## Volume per atom and density in a set of crystals that contain sulfur

For 11 crystals that contain sulfur, the volume per atom and density were calculated with PBEsol using CP2K, and the results are collected in the table below. Of the quantities tabulated, only the mean atomic mass is obtained from the formula rather than calculated.

| crystal | structure | mean atomic mass (u) | volume per atom (Å³) | density (g/cm³) |
|---|---|---|---|---|
| Al2HgS4 | I-4 | 54.7 | 22.185 | 4.093 |
| SnS2 | P6_222 | 60.9 | 36.267 | 2.790 |
| Cd2SeS | Pmn2_1 | 84.0 | 26.716 | 5.219 |
| ZnIn2S4 | I-42m | 60.5 | 23.585 | 4.257 |
| BaPdS3 | P6_3/mmc | 68.0 | 22.763 | 4.960 |
| Ba2ZrTiS6 | Fm-3m | 60.6 | 23.254 | 4.328 |
| Hg2SeS | Cm | 128.1 | 27.652 | 7.690 |
| Sn2TeS | P4/mmm | 99.3 | 28.880 | 5.708 |
| MnS | Cmc2_1 | 43.5 | 20.073 | 3.599 |
| Ga2S3 | R-3c | 47.1 | 18.194 | 4.301 |
| CdPbSeS | I-4m2 | 107.7 | 24.921 | 7.174 |

On balance, a larger volume per atom goes with a higher mean atomic mass in this set. One departure from the trend involves SnS2 and CdPbSeS. The volume per atom is 36.267 Å³ for SnS2 and 24.921 Å³ for CdPbSeS, whereas the mean atomic mass is 60.9 u and 107.7 u respectively, so the mean atomic mass of SnS2 is lower despite its larger volume per atom. In the same way, although the volume per atom of ZnIn2S4 (23.585 Å³) is larger than that of BaPdS3 (22.763 Å³), the mean atomic mass of ZnIn2S4 (60.5 u) is lower than that of BaPdS3 (68.0 u).